## Crystals of space group P4/mmm: elastic constant C13, maximum zone-centre phonon frequency without LO shift and mean nearest-neighbour distance

For 11 crystals of space group P4/mmm, I computed the elastic constant C13, maximum zone-centre phonon frequency without LO shift and mean nearest-neighbour distance with MACE 0.3.16 at the MACE-MPA-0 level, and the results are collected in the following table.

```
crystal    C13 (GPa)  max. phonon at Γ, no LO shift (cm⁻¹)  mean nearest-neighbour distance (Å)
TaAlW4Mo2      222.7                                304.78                                 2.75
TiTaCo6        178.3                                272.46                                 2.55
Ti2TaAlW4      169.2                                288.86                                 2.75
TaAl5Rh4       155.1                                365.04                                 2.61
NiAgPt2        141.0                                197.69                                 2.75
Zn3CdO4        129.5                                494.87                                 2.12
MnCoPd6        124.1                                201.32                                 2.75
NaLaZr2O6      105.8                                771.86                                 2.24
Sr2HfTaO6       85.3                                680.68                                 2.21
Ga6AgPd         54.0                                234.92                                 2.62
Y6ZnInC2        39.8                                442.38                                 2.64
```

Crystals with a larger mean nearest-neighbour distance mostly have a lower maximum zone-centre phonon frequency without LO shift. Compared with Ga6AgPd, TaAlW4Mo2 has a larger mean nearest-neighbour distance, 2.75 Å against 2.62 Å. Its maximum zone-centre phonon frequency without LO shift, however, is higher: 304.78 cm⁻¹ for TaAlW4Mo2 and 234.92 cm⁻¹ for Ga6AgPd. Y6ZnInC2 and TiTaCo6 form another exception. In my results the mean nearest-neighbour distance of Y6ZnInC2 is 2.64 Å and that of TiTaCo6 is 2.55 Å, making it the larger mean nearest-neighbour distance of the two. The maximum zone-centre phonon frequency without LO shift of Y6ZnInC2, however, is 442.38 cm⁻¹, which is higher than the 272.46 cm⁻¹ found for TiTaCo6.